The data set contains 13 barium-doped crystals. For each, the change in volume per atom and distance to the site's neighbours were calculated with PBEsol, using GPAW 26.7.0.

| crystal | crystal structure | defect | change in volume (%) | mean distance to neighbours (Å) |
|---|---|---|---|---|
| SrB4S7 | Pmn2_1 | Ba-doped, cell of 48 atoms | 0.93 | 3.28 |
| SrB6 | Pm-3m | Ba-doped, cell of 56 atoms | 0.69 | 3.09 |
| SrSi2 | P4_132 | Ba-doped, cell of 48 atoms | 0.55 | 3.30 |
| K2NaCl3 | P-3m1 | Ba-doped, cell of 24 atoms | 5.41 | 3.06 |
| CaH2 | Pnma | Ba-doped, cell of 24 atoms | 6.80 | 2.58 |
| KLaO2 | R-3m | Ba-doped, cell of 28 atoms | 1.54 | 2.64 |
| NaF | rock salt | Ba-doped, cell of 32 atoms | 10.68 | 2.53 |
| KLiTe | P4/nmm | Ba-doped, cell of 24 atoms | 0.69 | 3.52 |
| Rb2SnBr6 | Fm-3m | Ba-doped, cell of 36 atoms | -1.48 | 3.60 |
| SrAl4 | I4/mmm | Ba-doped, cell of 25 atoms | 1.10 | 3.50 |
| RbMgH3 | cubic perovskite | Ba-doped, cell of 40 atoms | 2.09 | 2.78 |
| CsRb3 | Fm-3m | Ba-doped, cell of 32 atoms | -1.92 | 4.77 |
| Sr | fcc | Ba-doped, cell of 27 atoms | 0.21 | 4.22 |

Values of the change in volume per atom lie between -1.92 %, for Ba-doped CsRb3, and 10.68 %, for Ba-doped NaF. In general, a larger distance to the site's neighbours is accompanied by a smaller change in volume per atom, with some exceptions. Ba-doped SrAl4 and Ba-doped SrB6 run against the tendency: with a distance to the site's neighbours of 3.50 Å against 3.09 Å, Ba-doped SrAl4 has the larger distance to the site's neighbours, whereas its change in volume per atom, 1.10 % against 0.69 %, is larger. Another exception is found for Ba-doped K2NaCl3 and Ba-doped KLaO2. Of the two, Ba-doped K2NaCl3 has the larger distance to the site's neighbours, at 3.06 Å against 2.64 Å, while its change in volume per atom (5.41 %) is larger than that of Ba-doped KLaO2 (1.54 %). For the 3 crystals that contain rubidium, the change in volume per atom averages -0.44 %. The other crystals average 2.86 %.